# Crystals that contain sulfur: band gaps

The band gaps in this table were calculated for 12 crystals that contain sulfur with WC. The calculations were run in PySCF. The crystal structures had been relaxed with r2SCAN before these calculations. The mean atomic mass is not a result of the calculations but follows directly from the formula.

| crystal | structure | mean atomic mass (u) | band gap (eV) |
|---|---|---|---|
| ZnS | P6_3mc | 48.72 | 1.983 |
| Cs8TeSeS2 | C2/m | 111.16 | 1.828 |
| K2Bi4S7 | C2/c | 87.58 | 1.279 |
| ZnAlInTe2S2 | C2 | 75.21 | 0.866 |
| TaCuS3 | Pnma | 68.14 | 0.432 |
| InAgS2 | Pna2_1 | 71.70 | 0.403 |
| ZnHgS2 | P6_3mc | 82.52 | 0.304 |
| ZnS | NiAs type | 48.72 | 0.235 |
| NbS | NiAs type | 62.48 | 0.000 |
| Cd2TeS | R3m | 96.12 | 0.000 |
| Hg6TeSeS4 | P3m1 | 128.20 | 0.000 |
| ZnPbS2 | P4mm | 84.17 | 0.000 |

In this table, the band gap and the mean atomic mass show no clear relation to each other.

The calculations say nothing about whether all of these crystals can be made. A number of them are known only in theory.